For 17 crystals of three elements, the effective hole mass and minimum direct gap were computed with SIESTA 5.4.2 using optB88-vdW. The values are collected in the table below. The mean atomic mass is not a calculated result. It follows directly from the chemical formula.

<table>
<tr><th>crystal</th><th>hole mass (mₑ)</th><th>minimum direct gap (eV)</th><th>mean atomic mass (u)</th></tr>
<tr><td>SiSnC2 (R3m)</td><td>0.39</td><td>2.2</td><td>43</td></tr>
<tr><td>Mg2ZnO3 (P-3m1)</td><td>1.13</td><td>3.1</td><td>27</td></tr>
<tr><td>LaIO (P4/nmm)</td><td>0.70</td><td>3.2</td><td>94</td></tr>
<tr><td>K2CuAs (Cmcm)</td><td>2.04</td><td>1.3</td><td>54</td></tr>
<tr><td>Cd3Se2S (I-4m2)</td><td>0.19</td><td>0.6</td><td>88</td></tr>
<tr><td>MgGeO3 (C2/c)</td><td>3.89</td><td>2.9</td><td>29</td></tr>
<tr><td>MgCdTe2 (P3m1)</td><td>0.30</td><td>1.3</td><td>98</td></tr>
<tr><td>AlGa2As3 (P6_3mc)</td><td>0.08</td><td>0.3</td><td>65</td></tr>
<tr><td>Si3Ge3N8 (Pm)</td><td>1.30</td><td>3.0</td><td>30</td></tr>
<tr><td>WMoS4 (P-6m2)</td><td>0.73</td><td>1.5</td><td>68</td></tr>
<tr><td>ZnCdSe2 (P-3m1)</td><td>0.98</td><td>0.9</td><td>84</td></tr>
<tr><td>GaBP2 (P-4m2)</td><td>0.25</td><td>0.9</td><td>36</td></tr>
<tr><td>Ga2InN3 (I-4m2)</td><td>0.17</td><td>0.5</td><td>49</td></tr>
<tr><td>Na5Br2Cl3 (Immm)</td><td>1.33</td><td>4.4</td><td>38</td></tr>
<tr><td>AlGa2N3 (P6_3mc)</td><td>0.55</td><td>2.3</td><td>35</td></tr>
<tr><td>GeC3O8 (C2)</td><td>2.01</td><td>3.6</td><td>20</td></tr>
<tr><td>Al2GeSe (I-42d)</td><td>0.56</td><td>1.3</td><td>51</td></tr>
</table>

Broadly speaking, minimum direct gap and effective hole mass move together: the crystals whose minimum direct gap is larger mostly show a larger effective hole mass. A comparison of LaIO with K2CuAs runs the other way. With 3.2 eV against 1.3 eV, the minimum direct gap of LaIO is larger, while its effective hole mass, 0.70 mₑ against 2.04 mₑ, is smaller.

A further exception is provided by SiSnC2 and ZnCdSe2. Although SiSnC2 has the larger minimum direct gap (2.2 eV against 0.9 eV), its effective hole mass is smaller than that of ZnCdSe2 (0.39 mₑ against 0.98 mₑ). A mean effective hole mass of 1.94 mₑ holds for the 4 crystals that contain germanium, and one of 0.68 mₑ for all other entries. Within this set, MgGeO3 shows the largest effective hole mass and AlGa2As3 the smallest.